## Lattice parameter a and shear modulus of crystals of space group P-4m2 that contain tellurium from calculation

The table below gives the lattice parameter a and shear modulus for 10 crystals of space group P-4m2 that contain tellurium. All values were obtained from PET-OMAD-S calculations carried out in UPET.

| crystal | a (Å) | shear modulus (GPa) |
|---|---|---|
| Zn6Te3SeS2 | 4.079 | 27.0 |
| Zn2TeSe | 4.147 | 25.4 |
| Zn6Te5Se | 4.248 | 23.4 |
| InCuTe2 | 4.391 | 17.4 |
| MgZnTe2 | 4.401 | 16.1 |
| HgZnTe2 | 4.438 | 16.5 |
| Cd2TeSe | 4.446 | 13.6 |
| Hg2TeSe | 4.478 | 12.5 |
| ZnCd2HgTe4 | 4.508 | 15.1 |
| Cd3HgTe4 | 4.600 | 12.5 |

Among the crystals considered, Cd3HgTe4 has the largest lattice parameter a (4.600 Å), whereas Zn6Te3SeS2 has the smallest lattice parameter a (4.079 Å). For the majority of entries, a crystal whose shear modulus is higher than that of another has a smaller lattice parameter a. This trend is not without exceptions. HgZnTe2 has a higher shear modulus than MgZnTe2 (16.5 GPa against 16.1 GPa), yet its lattice parameter a is larger (4.438 Å against 4.401 Å). Separating the 4 crystals that contain mercury from the rest gives mean values of the lattice parameter a of 4.506 Å and 4.285 Å, respectively. The lattice parameter a grows steadily along Zn2TeSe 4.147 Å, Cd2TeSe 4.446 Å, Hg2TeSe 4.478 Å, a series in which one element descends through its group while the rest of the composition is unchanged.